### Calculated maximum shift of a host atom, defect formation energy and outward shift of the neighbours of silicon vacancies

The following table gathers calculated values of the maximum shift of a host atom, defect formation energy and outward shift of the neighbours for 10 silicon vacancies. All of them come from MACE-MPA-0 calculations carried out in MACE.

| crystal | crystal structure | defect | max. shift of a host atom (Å) | defect formation energy (eV) | mean outward shift of neighbours (Å) |
|---|---|---|---|---|---|
| Si3GeO8 | P2/m | Si vacancy (site 2 of 2), cell of 47 atoms | 0.174 | 13.16 | 0.14 |
| HfTi3Be4Si4 | P2/m | Si vacancy (site 2 of 2), cell of 23 atoms | 0.235 | 2.55 | -0.20 |
| Si2Ge | C2/m | Si vacancy (site 2 of 4), cell of 35 atoms | 0.295 | 2.19 | -0.25 |
| Si9Ge | R3m | Si vacancy (site 9 of 9), cell of 29 atoms | 0.330 | 2.11 | -0.31 |
| ZrSiS | Cmme | Si vacancy, +1.6% biaxial strain in the (110) plane, cell of 23 atoms | 0.058 | 1.89 | 0.01 |
| Ti2SiGe | Pmmm | Si vacancy, cell of 31 atoms | 0.200 | 1.64 | -0.04 |
| HfTiSi2Ge2 | F222 | Si vacancy, cell of 35 atoms | 0.102 | 1.56 | 0.00 |
| Sc2AlSi2 | P4/mbm | Si vacancy, cell of 29 atoms | 0.080 | 1.56 | -0.02 |
| Si9Sn | Cm | Si vacancy (site 3 of 9), cell of 29 atoms | 2.164 | 1.42 | -0.58 |
| PdSi | Pnma | Si vacancy, cell of 31 atoms | 0.095 | 0.94 | 0.01 |

The maximum shift of a host atom and the outward shift of the neighbours broadly run against each other: where the maximum shift of a host atom is larger, the outward shift of the neighbours is usually smaller. The tendency breaks down for the Si vacancy in Si3GeO8 and the Si vacancy in Sc2AlSi2: the Si vacancy in Si3GeO8 has the larger maximum shift of a host atom of the two (0.174 Å against 0.080 Å), yet its outward shift of the neighbours (0.14 Å) is larger than that of the Si vacancy in Sc2AlSi2 (-0.02 Å). The maximum shift of a host atom is largest for the Si vacancy in Si9Sn (2.164 Å) and smallest for the Si vacancy in ZrSiS (0.058 Å). Defect energies are for neutral defects, with atoms exchanged with the pure elements.